## Calculated volume per atom and density for crystals of space group Immm that contain boron

The following volume per atom and density values were obtained from GPAW 26.7.0 calculations with r2SCAN. The set comprised 6 crystals of space group Immm that contain boron. No calculation was needed for the mean atomic mass, which followed from the formula.

\begin{tabular}{lrrr}
\hline
crystal & volume per atom (Å³) & mean atomic mass (u) & density (g/cm³) \\
\hline
Hf3BN2 & 12.379 & 95.72 & 12.839 \\
CoW2B2 & 10.191 & 89.65 & 14.608 \\
FeW2B2 & 10.223 & 89.03 & 14.461 \\
WB4 & 8.515 & 45.42 & 8.856 \\
Fe2MoB4 & 8.329 & 35.84 & 7.145 \\
V3B4 & 8.496 & 28.01 & 5.474 \\
\hline
\end{tabular}

The volume per atom ranged from 8.329 Å³ for Fe2MoB4 to 12.379 Å³ for Hf3BN2. In most cases, the crystals with the larger volume per atom also showed the higher mean atomic mass. FeW2B2 and CoW2B2 went against this trend. FeW2B2 had the larger volume per atom of the two (10.223 Å³ against 10.191 Å³), yet its mean atomic mass was lower: 89.03 u against 89.65 u.